**Calculated distance to the site's neighbours, change in volume per atom and density of states near the Fermi level of point defects in crystals that contain indium**

The table lists the distance to the site's neighbours, change in volume per atom and density of states near the Fermi level of 10 point defects in crystals that contain indium, all calculated with PBE in VASP.

| crystal | crystal structure | defect | mean distance to neighbours (Å) | change in volume (%) | DOS within 0.4 eV of the Fermi level (states/eV per atom) |
|---|---|---|---|---|---|
| Nb6AlIn | Pm-3 | 4.17% Ta | 3.05 | 0.0 | 1.25 |
| Ti12AlIn3N4 | Im-3m | 25% C | 2.11 | 0.8 | 0.95 |
| LaIn3 | Cu3Au type | 8.33% Sb | 3.41 | 0.3 | 0.52 |
| In | P6_3/mmc | 6.25% Sn | 3.38 | 0.3 | 0.46 |
| InSe | rock salt | Sb-doped, cell of 32 atoms | 2.94 | 0.7 | 0.45 |
| MgIn | Cmmm | Li-doped, −2% biaxial strain in the (110) plane, cell of 32 atoms | 3.17 | -0.4 | 0.41 |
| CaAl2InAs | P3m1 | Si-doped, cell of 30 atoms | 2.63 | -0.2 | 0.37 |
| In3Pd5 | Pbam | 8.33% Al | 2.85 | -1.2 | 0.37 |
| In2SbP | R3m | 25% C | 2.29 | -6.1 | 0.17 |
| Ga2InSb2P | P3m1 | Ge-doped, cell of 24 atoms | 2.51 | -2.7 | 0.15 |

- The change in volume per atom ranges from -6.1 % for In2SbP with 25% C to 0.8 % for Ti12AlIn3N4 with 25% C.
- As a rule, though not without exceptions, a larger change in volume per atom goes with a higher density of states near the Fermi level in this table.
- Sb-doped InSe and Nb6AlIn with 4.17% Ta go against the tendency. With 0.7 % against 0.0 %, the change in volume per atom of Sb-doped InSe is larger, while its density of states near the Fermi level, 0.45 states/eV per atom, is lower than that of Nb6AlIn with 4.17% Ta, 1.25 states/eV per atom.